Table of mean nearest-neighbour distance, ionisation energy and band gap for single layers that contain oxygen

Listed below are the mean nearest-neighbour distance, ionisation energy and band gap of 6 single layers that contain oxygen. All values were obtained from PBE calculations in SIESTA 5.4.2.

| crystal | mean nearest-neighbour distance (Å) | ionisation energy (eV) | band gap (eV) |
|---|---|---|---|
| GeSnO4 | 2.007 | 8.3 | 2.50 |
| InClO | 2.322 | 7.5 | 2.43 |
| GeO | 2.126 | 5.2 | 2.10 |
| MgSn2O3 | 2.148 | 4.5 | 2.24 |
| SrBi2O4 | 2.187 | 4.4 | 2.58 |
| Pb4S3O | 2.640 | 3.7 | 1.01 |

Among the listed crystals, the ionisation energy is highest for GeSnO4 (8.3 eV) and lowest for Pb4S3O (3.7 eV). For most pairs of crystals in the table, the one with the higher ionisation energy has the smaller mean nearest-neighbour distance. One deviation concerns InClO and MgSn2O3: with 7.5 eV against 4.5 eV, InClO has the higher ionisation energy, yet its mean nearest-neighbour distance, 2.322 Å, is larger than the 2.148 Å of MgSn2O3.